What follows is a table of 16 crystals of three elements. The mean nearest-neighbour distance and density in it were calculated at the CHGNet 0.3.0+D3(BJ) level with the chgnet package. The mean atomic mass isn't a calculated result. It follows directly from the chemical formula.

```json
[
  {"crystal": "Rb2SnBr6 (Fm-3m)", "mean nearest-neighbour distance (Å)": 2.8919, "mean atomic mass (u)": 85.5, "density (g/cm³)": 4.201},
  {"crystal": "SrBrF (P4/nmm)", "mean nearest-neighbour distance (Å)": 2.7444, "mean atomic mass (u)": 62.2, "density (g/cm³)": 4.722},
  {"crystal": "Cd2SeS (P-4m2)", "mean nearest-neighbour distance (Å)": 2.5675, "mean atomic mass (u)": 84.0, "density (g/cm³)": 5.184},
  {"crystal": "In2AsP (P3m1)", "mean nearest-neighbour distance (Å)": 2.5662, "mean atomic mass (u)": 83.9, "density (g/cm³)": 5.223},
  {"crystal": "In2AsP (Pmn2_1)", "mean nearest-neighbour distance (Å)": 2.5619, "mean atomic mass (u)": 83.9, "density (g/cm³)": 5.210},
  {"crystal": "In4SeS5 (C2)", "mean nearest-neighbour distance (Å)": 2.5518, "mean atomic mass (u)": 69.9, "density (g/cm³)": 5.088},
  {"crystal": "Bi2S2O (P4/nmm)", "mean nearest-neighbour distance (Å)": 2.5112, "mean atomic mass (u)": 99.6, "density (g/cm³)": 7.904},
  {"crystal": "WMo2S6 (Cm)", "mean nearest-neighbour distance (Å)": 2.4033, "mean atomic mass (u)": 63.1, "density (g/cm³)": 5.988},
  {"crystal": "AlInP2 (R3m)", "mean nearest-neighbour distance (Å)": 2.3996, "mean atomic mass (u)": 50.9, "density (g/cm³)": 3.794},
  {"crystal": "Ga4AsP3 (Amm2)", "mean nearest-neighbour distance (Å)": 2.3605, "mean atomic mass (u)": 55.8, "density (g/cm³)": 4.487},
  {"crystal": "GaCuS2 (I-42d)", "mean nearest-neighbour distance (Å)": 2.2692, "mean atomic mass (u)": 49.3, "density (g/cm³)": 4.508},
  {"crystal": "Sc3In5N8 (Cmm2)", "mean nearest-neighbour distance (Å)": 2.1360, "mean atomic mass (u)": 51.3, "density (g/cm³)": 5.582},
  {"crystal": "LaAlO3 (R-3c)", "mean nearest-neighbour distance (Å)": 2.0246, "mean atomic mass (u)": 42.8, "density (g/cm³)": 6.529},
  {"crystal": "GeSnO4 (P-42_1m)", "mean nearest-neighbour distance (Å)": 1.9334, "mean atomic mass (u)": 42.6, "density (g/cm³)": 6.453},
  {"crystal": "VTlF8 (Amm2)", "mean nearest-neighbour distance (Å)": 1.9331, "mean atomic mass (u)": 40.7, "density (g/cm³)": 4.880},
  {"crystal": "Cu5Ag3O4 (Cm)", "mean nearest-neighbour distance (Å)": 1.8976, "mean atomic mass (u)": 58.8, "density (g/cm³)": 6.893}
]
```

Looking down the columns, crystals with a higher mean atomic mass usually also show a larger mean nearest-neighbour distance. Bi2S2O and SrBrF go against the trend. The mean atomic mass is higher for Bi2S2O (99.6 u versus 62.2 u), but the mean nearest-neighbour distance of Bi2S2O (2.5112 Å) is smaller than that of SrBrF (2.7444 Å). The largest mean nearest-neighbour distance in the table belongs to Rb2SnBr6 (2.8919 Å). The smallest belongs to Cu5Ag3O4 (1.8976 Å).